# Table of formation energies for crystals of space group P3m1

Calculated formation energies are given for 13 crystals of space group P3m1. The calculations used PBEsol and were run in GPAW. Mean atomic masses follow from the formula of each crystal and are not results of the calculations.

```
crystal      formation energy (eV/atom)  mean atomic mass (u)
V3Al2MoN2                        −0.726                    41
Si5Ge4Sn3C4                       0.497                    52
Zn6TeS5                          −0.713                    57
NiCuSeS                          −0.194                    58
GaCo3Cu4                          0.103                    63
Zn2Sn2SeS3                       −0.468                    68
FeCoPd                            0.098                    74
TaWMo2N4                         −0.385                    77
ZrHfSO                           −1.979                    79
Ni5Cu3Sn4                        −0.096                    80
Cd3Hg5S8                         −0.378                   100
Al3NiPt4                         −0.569                   115
Ge5SnPb6                          0.192                   144
```

No clear dependence of the mean atomic mass on the formation energy can be read from the table. The formation energy ranges from −1.979 eV/atom for ZrHfSO to 0.497 eV/atom for Si5Ge4Sn3C4.